Below are 13 films with (001) faces with their work function, surface energy and mean nearest-neighbour distance. All values were calculated with PBE in VASP.

```json
[
  {"crystal": "GaHg(001)", "crystal structure": "P2_13", "film": "8.6 Å", "work function (eV)": 4.21, "surface energy (J/m²)": 0.1, "mean nearest-neighbour distance (Å)": 2.761},
  {"crystal": "CdSb4(001)", "crystal structure": "P2_1/c", "film": "18.1 Å", "work function (eV)": 4.74, "surface energy (J/m²)": 0.3, "mean nearest-neighbour distance (Å)": 2.855},
  {"crystal": "Sn(001)", "crystal structure": "Cmce", "film": "6.5 Å", "work function (eV)": 4.12, "surface energy (J/m²)": 0.3, "mean nearest-neighbour distance (Å)": 3.085},
  {"crystal": "Sr(001)", "crystal structure": "fcc", "film": "12.0 Å", "work function (eV)": 2.47, "surface energy (J/m²)": 0.3, "mean nearest-neighbour distance (Å)": 4.235},
  {"crystal": "IrTe2(001)", "crystal structure": "C2/m", "film": "9.0 Å", "work function (eV)": 4.46, "surface energy (J/m²)": 0.7, "mean nearest-neighbour distance (Å)": 2.604},
  {"crystal": "Mg(001)", "crystal structure": "fcc", "film": "15.8 Å", "work function (eV)": 3.62, "surface energy (J/m²)": 0.7, "mean nearest-neighbour distance (Å)": 3.169},
  {"crystal": "ScN(001)", "crystal structure": "rock salt", "film": "13.5 Å", "work function (eV)": 3.56, "surface energy (J/m²)": 1.2, "mean nearest-neighbour distance (Å)": 2.216},
  {"crystal": "Ti(001)", "crystal structure": "fcc", "film": "8.2 Å", "work function (eV)": 3.99, "surface energy (J/m²)": 1.6, "mean nearest-neighbour distance (Å)": 2.759},
  {"crystal": "Al2CoNi(001)", "crystal structure": "Cmcm", "film": "8.2 Å", "work function (eV)": 4.80, "surface energy (J/m²)": 1.7, "mean nearest-neighbour distance (Å)": 2.442},
  {"crystal": "Al3Ni2Cu2(001)", "crystal structure": "C2/m", "film": "17.6 Å", "work function (eV)": 4.43, "surface energy (J/m²)": 1.7, "mean nearest-neighbour distance (Å)": 2.466},
  {"crystal": "TiSi2(001)", "crystal structure": "Fddd", "film": "8.6 Å", "work function (eV)": 3.67, "surface energy (J/m²)": 1.9, "mean nearest-neighbour distance (Å)": 2.507},
  {"crystal": "TiTa2C3(001)", "crystal structure": "Immm", "film": "14.1 Å", "work function (eV)": 4.02, "surface energy (J/m²)": 3.6, "mean nearest-neighbour distance (Å)": 2.175},
  {"crystal": "ZrTa2C3(001)", "crystal structure": "Immm", "film": "4.8 Å", "work function (eV)": 4.29, "surface energy (J/m²)": 3.8, "mean nearest-neighbour distance (Å)": 2.218}
]
```

Of all the crystals here, Al2CoNi(001) has the largest work function (4.80 eV) and Sr(001) the smallest (2.47 eV). There is no obvious link between the work function and the mean nearest-neighbour distance here. The work function hardly differs between Mg(001) (3.62 eV) and ScN(001) (3.56 eV), whereas the mean nearest-neighbour distance does: 3.169 Å for Mg(001), 2.216 Å for ScN(001).